For each of 13 crystals of space group I-4m2, the table records the mean nearest-neighbour distance, elastic constant C13 and Young's modulus as calculated with r2SCAN in VASP.

<table>
<tr><th>crystal</th><th>mean nearest-neighbour distance (Å)</th><th>C13 (GPa)</th><th>Young's modulus (GPa)</th></tr>
<tr><td>ZrHfSiGeO8</td><td>1.757</td><td>151</td><td>266</td></tr>
<tr><td>LaNbSiGeO8</td><td>1.789</td><td>114</td><td>142</td></tr>
<tr><td>In2BAsP2</td><td>2.347</td><td>61</td><td>101</td></tr>
<tr><td>Ga3As2N</td><td>2.247</td><td>67</td><td>133</td></tr>
<tr><td>Sc2AgAsSe2</td><td>2.602</td><td>49</td><td>24</td></tr>
<tr><td>GaIn2Sb2P</td><td>2.632</td><td>41</td><td>75</td></tr>
<tr><td>In2CuAsSe2</td><td>2.530</td><td>49</td><td>65</td></tr>
<tr><td>ZrSiGeSnO8</td><td>1.760</td><td>147</td><td>244</td></tr>
<tr><td>Al2AgAsSe2</td><td>2.466</td><td>52</td><td>63</td></tr>
<tr><td>In2AgAsSe2</td><td>2.634</td><td>45</td><td>47</td></tr>
<tr><td>Al2GaSb3</td><td>2.669</td><td>39</td><td>83</td></tr>
<tr><td>SiGeSn2O8</td><td>1.754</td><td>146</td><td>234</td></tr>
<tr><td>AlGa2Sb3</td><td>2.663</td><td>39</td><td>84</td></tr>
</table>

Of the crystals listed, ZrHfSiGeO8 has the highest Young's modulus, at 266 GPa, and Sc2AgAsSe2 the lowest, at 24 GPa. The Young's modulus and the mean nearest-neighbour distance broadly move in opposite directions: where the former is higher, the latter is usually smaller.

Compared with Sc2AgAsSe2, Al2GaSb3 has the higher Young's modulus (83 GPa against 24 GPa) and yet the larger mean nearest-neighbour distance (2.669 Å against 2.602 Å). A mean Young's modulus of 222 GPa is found for the 4 crystals that contain germanium, and one of 75 GPa for the remainder. Such calculations leave open whether each of these crystals can be made, and some of them exist only on paper.